# Point defects in crystals that contain zinc: maximum shift of a host atom and outward shift of the neighbours

We compute the maximum shift of a host atom and outward shift of the neighbours of 19 point defects in crystals that contain zinc with Stillinger-Weber, using LAMMPS 22 Jul 2025, and collect the results in the table.

```
crystal      crystal structure                                                                                defect  max. shift of a host atom (Å)  mean outward shift of neighbours (Å)
Zn2TeSe                   P3m1                                            Zn vacancy (site 5 of 6), cell of 35 atoms                          0.340                                  −0.2
Zn4Te3Se                  Amm2                                                   Te-on-Se antisite, cell of 32 atoms                          0.133                                   0.1
Zn2SeS                    P3m1                                            Zn vacancy (site 1 of 6), cell of 35 atoms                          0.385                                  −0.4
Zn3Hg2S5                   R3m                                     Hg-on-Zn antisite (site 2 of 3), cell of 30 atoms                          0.167                                   0.1
Zn3Cd3SeS5                P3m1                                            Zn vacancy (site 1 of 3), cell of 35 atoms                          0.630                                  −0.2
ZnS                zinc blende                                                    Zn-on-S antisite, cell of 32 atoms                          0.136                                   0.1
Zn6TeSe3S2                P3m1                                      S-on-Se antisite (site 1 of 3), cell of 36 atoms                          0.096                                  −0.1
Zn5Cd3Se4S4                 Cm                                     Zn-on-Cd antisite (site 1 of 3), cell of 32 atoms                          0.114                                  −0.1
ZnCd5Se5S                   Pm                                     Zn-on-Cd antisite (site 5 of 5), cell of 24 atoms                          0.115                                  −0.1
ZnCdTe2                    R3m                                                          Zn vacancy, cell of 27 atoms                          0.902                                  −0.3
CdZnS2                  P6_3mc                                                   Cd-on-Zn antisite, cell of 32 atoms                          0.145                                   0.1
Zn3Cd2S5                   R3m                                             S vacancy (site 1 of 5), cell of 29 atoms                          0.118                                  −0.1
Zn4CdSe4S                  R3m                                            Zn vacancy (site 2 of 4), cell of 29 atoms                          0.384                                  −0.4
Zn2HgSeS2                 P3m1                            Zn-on-Hg antisite (next to 1 S and 3 Se), cell of 36 atoms                          0.163                                  −0.1
Zn2CdSe3                P6_3mc                                            Zn vacancy (site 1 of 2), cell of 47 atoms                          0.645                                  −0.3
Zn2CdHgS4                 P3m1  Zn vacancy (site 1 of 2), +2.4% biaxial strain in the (0001) plane, cell of 31 atoms                          0.644                                  −0.2
Zn3Cd2Te2S3                R3m                                            Zn vacancy (site 2 of 3), cell of 29 atoms                          0.754                                  −0.2
ZnHgSeS                   P3m1                                     Zn-on-Hg antisite (site 4 of 4), cell of 48 atoms                          0.146                                  −0.1
Zn5SeS4                    I-4                                                    Se-on-S antisite, cell of 30 atoms                          0.094                                   0.1
```

The table places the Zn vacancy in ZnCdTe2 at the top in maximum shift of a host atom, with 0.902 Å, and the Se-on-S antisite in Zn5SeS4 at the bottom, with 0.094 Å. Crystals with a larger outward shift of the neighbours mostly have a smaller maximum shift of a host atom. The Hg-on-Zn antisite in Zn3Hg2S5 and the S-on-Se antisite in Zn6TeSe3S2 run against this tendency: the Hg-on-Zn antisite in Zn3Hg2S5 has the larger outward shift of the neighbours of the two (0.1 Å against −0.1 Å), yet its maximum shift of a host atom, 0.167 Å, is larger than that of the S-on-Se antisite in Zn6TeSe3S2, 0.096 Å. The 10 crystals that contain cadmium have a mean maximum shift of a host atom of 0.445 Å, the others one of 0.184 Å.